### A table of distance to the site's neighbours and change in volume per atom for point defects in crystals that contain selenium

The table below lists the distance to the site's neighbours and change in volume per atom of 7 point defects in crystals that contain selenium, all calculated with SCAN+rVV10 in VASP 6.6.1.

| crystal | crystal structure | defect | mean distance to neighbours (Å) | change in volume (%) |
|---|---|---|---|---|
| Bi4Se3 | R-3m | Te-doped, cell of 28 atoms | 3.0522 | 1.1 |
| MoSe2 | P6_3/mmc | 25% La | 2.9206 | 8.6 |
| Ta2Se | P4/nmm | Cl-doped, cell of 24 atoms | 2.7262 | 0.2 |
| HfSe2 | CdI2 type | 11.1% Ga | 2.6225 | -1.5 |
| PtSe2 | CdI2 type | Re-doped, cell of 27 atoms | 2.5306 | 1.0 |
| TaSe2 | P6_3/mmc | 25% V | 2.5153 | -1.2 |
| InSe | P-6m2 | 25% Re | 2.4051 | -9.4 |

The change in volume per atom and the distance to the site's neighbours tend to rise together: where the change in volume per atom is larger, the distance to the site's neighbours is usually larger too. A case that runs against it is MoSe2 with 25% La, whose change in volume per atom of 8.6 % exceeds the 1.1 % of Te-doped Bi4Se3, while its distance to the site's neighbours of 2.9206 Å is smaller than the value for Te-doped Bi4Se3, 3.0522 Å. The change in volume per atom is largest for MoSe2 with 25% La, at 8.6 %, and smallest for InSe with 25% Re, at -9.4 %.